## Density of states near the Fermi level and formation energy: crystals that contain titanium

We calculated the density of states near the Fermi level and formation energy of 15 crystals that contain titanium with r2SCAN, using GPAW. The table collects the results. The mean atomic mass is read off the formula. It is not an output of the calculations.

| crystal | mean atomic mass (u) | DOS within 0.2 eV of the Fermi level (states/eV per atom) | formation energy (eV/atom) |
|---|---|---|---|
| Hf3TiN4 (Imm2) | 79.92 | 0.26 | -1.83 |
| Ti2SiGe (Pmn2_1) | 49.11 | 0.28 | -0.70 |
| TiMoN2 (P-3m1) | 42.96 | 0.33 | -1.10 |
| HfTiN2 (Pmmn) | 63.59 | 0.35 | -1.89 |
| TiMo3N2 (Imm2) | 60.62 | 0.35 | -0.67 |
| Ti4NbN5 (I4/m) | 35.44 | 0.36 | -1.77 |
| Ti4AlGeC2 (P-6m2) | 39.39 | 0.37 | -0.87 |
| Ti2MoN3 (Immm) | 38.95 | 0.42 | -1.37 |
| Ti3WSi2Ge2 (Pmm2) | 66.11 | 0.44 | -0.32 |
| HfTiSi2 (Cmmm) | 70.63 | 0.50 | -0.46 |
| TiCo6Mo (P-6m2) | 62.18 | 0.77 | 0.01 |
| TiTa4Ru5 (P4/mmm) | 127.70 | 0.83 | -0.44 |
| TiTa2Ru3 (P4/mmm) | 118.83 | 0.88 | -0.51 |
| TiAlCo (half-Heusler) | 44.59 | 1.04 | 0.52 |
| TiSb (zinc blende) | 84.81 | 1.23 | 0.12 |

Crystals with a higher density of states near the Fermi level mostly have a higher formation energy too. Compare Ti4NbN5 and Ti2SiGe. The density of states near the Fermi level of Ti4NbN5 is higher, 0.36 states/eV per atom against 0.28 states/eV per atom, but its formation energy is lower: -1.77 eV/atom against -0.70 eV/atom. If we group by whether the crystals contain nitrogen, the 6 that do average -1.44 eV/atom in formation energy, and the others -0.29 eV/atom.